Calculated density of states near the Fermi level, distance to the site's neighbours, substitution energy and change in volume per atom for point defects in crystals that contain carbon

Table of density of states near the Fermi level, distance to the site's neighbours, substitution energy and change in volume per atom for 9 point defects in crystals that contain carbon. The calculations were done in VASP with PBE.

| crystal | crystal structure | defect | DOS within 0.4 eV of the Fermi level (states/eV per atom) | mean distance to neighbours (Å) | substitution energy (eV) | change in volume (%) |
|---|---|---|---|---|---|---|
| TaSiC2 | P3m1 | Nb-doped, cell of 32 atoms | 0.3 | 2.092 | 0.034 | -0.01 |
| TaVC | P3m1 | N-doped, cell of 27 atoms | 0.5 | 2.112 | -1.140 | -0.42 |
| Si4GeC3 | P-43m | Al-doped, cell of 32 atoms | 0.2 | 2.142 | 0.303 | 0.55 |
| Ti5CN4 | I4/m | W-doped, cell of 30 atoms | 0.4 | 2.151 | 2.850 | 0.33 |
| Hf2TaWC3 | R3m | Sc-doped, cell of 28 atoms | 0.4 | 2.284 | -0.078 | 0.81 |
| Ti3AlC2 | P6_3/mmc | Si-doped, cell of 48 atoms | 0.4 | 2.328 | 3.502 | 2.25 |
| ZrTiC2 | R-3m | Y-doped, cell of 28 atoms | 0.2 | 2.391 | 2.050 | 1.46 |
| Ta3NbC4 | Cmmm | Cl-doped, cell of 32 atoms | 0.4 | 2.525 | 3.134 | 3.32 |
| In2CO | P3m1 | Cl-doped, cell of 36 atoms | 0.2 | 2.724 | 2.056 | 3.70 |

Si-doped Ti3AlC2 comes out with the highest substitution energy, 3.502 eV. The lowest substitution energy belongs to N-doped TaVC, at -1.140 eV. Roughly speaking, change in volume per atom follows substitution energy: a higher substitution energy mostly goes with a larger change in volume per atom.

Compare W-doped Ti5CN4 with Sc-doped Hf2TaWC3: substitution energy is 2.850 eV and -0.078 eV, change in volume per atom is 0.33 % and 0.81 %. So W-doped Ti5CN4 has the higher substitution energy but the smaller change in volume per atom. Y-doped ZrTiC2 and Cl-doped In2CO have nearly the same substitution energy (2.050 eV and 2.056 eV) but clearly different changes in volume per atom: 1.46 % and 3.70 %.

All defects here are neutral. Their energies refer to atoms exchanged with the pure elements.